Listed are 18 point defects in crystals that contain antimony with their distance to the site's neighbours and substitution energy, all calculated with PBEsol as implemented in VASP.

<table>
<tr><th>crystal</th><th>crystal structure</th><th>defect</th><th>mean distance to neighbours (Å)</th><th>substitution energy (eV)</th></tr>
<tr><td>Nb6BiSb</td><td>Pm-3</td><td>In-doped, cell of 32 atoms</td><td>2.9519</td><td>1.371</td></tr>
<tr><td>Ga2In3Sb3As2</td><td>Cm</td><td>Si-doped, cell of 30 atoms</td><td>2.4681</td><td>0.899</td></tr>
<tr><td>CaZn2Sb2</td><td>P-3m1</td><td>Sn-doped, cell of 30 atoms</td><td>2.6453</td><td>0.662</td></tr>
<tr><td>In3SbP2</td><td>P3m1</td><td>Si-doped, cell of 24 atoms</td><td>2.5579</td><td>0.571</td></tr>
<tr><td>In3SbAs2</td><td>P3m1</td><td>Sn-doped, cell of 24 atoms</td><td>2.7693</td><td>0.569</td></tr>
<tr><td>RuSb2</td><td>Pnnm</td><td>Sn-doped, cell of 24 atoms</td><td>2.8730</td><td>0.514</td></tr>
<tr><td>In3Au2Sb</td><td>R3m</td><td>Ag-doped, cell of 24 atoms</td><td>2.8763</td><td>0.499</td></tr>
<tr><td>SrAg4BiSb</td><td>R3m</td><td>Hg-doped, cell of 28 atoms</td><td>3.1571</td><td>0.470</td></tr>
<tr><td>AlSb</td><td>Pa-3</td><td>Hg-doped, cell of 32 atoms</td><td>2.8052</td><td>0.400</td></tr>
<tr><td>PdSb</td><td>NiAs type</td><td>Cd-doped, cell of 32 atoms</td><td>2.7932</td><td>0.209</td></tr>
<tr><td>In2Au2SnSb</td><td>Pmm2</td><td>Zn-doped, cell of 24 atoms</td><td>3.0644</td><td>0.132</td></tr>
<tr><td>GaIn2Sb2As</td><td>Pmn2_1</td><td>P-doped, cell of 24 atoms</td><td>2.5417</td><td>0.033</td></tr>
<tr><td>KSb</td><td>P2_1/c</td><td>Rb-doped, cell of 32 atoms</td><td>3.7830</td><td>0.032</td></tr>
<tr><td>Bi2SbSe3</td><td>P-3m1</td><td>Ge-doped, cell of 24 atoms</td><td>2.8806</td><td>0.008</td></tr>
<tr><td>Na3Sb</td><td>P6_3/mmc</td><td>Sr-doped, cell of 24 atoms</td><td>3.5055</td><td>−0.036</td></tr>
<tr><td>SrAg4SbAs</td><td>R3m</td><td>Te-doped, cell of 28 atoms</td><td>2.8664</td><td>−0.053</td></tr>
<tr><td>Sb2Se3</td><td>–</td><td>Sn-doped, sheet, cell of 35 atoms</td><td>2.8750</td><td>−0.086</td></tr>
<tr><td>Na2LiSbO4</td><td>P-6m2</td><td>In-doped, −1% biaxial strain in the (0001) plane, cell of 32 atoms</td><td>2.0687</td><td>−0.827</td></tr>
</table>

Knowing the substitution energy of a crystal here says little about its distance to the site's neighbours. Each defect is neutral, and atoms that are added or removed are exchanged with the pure elements.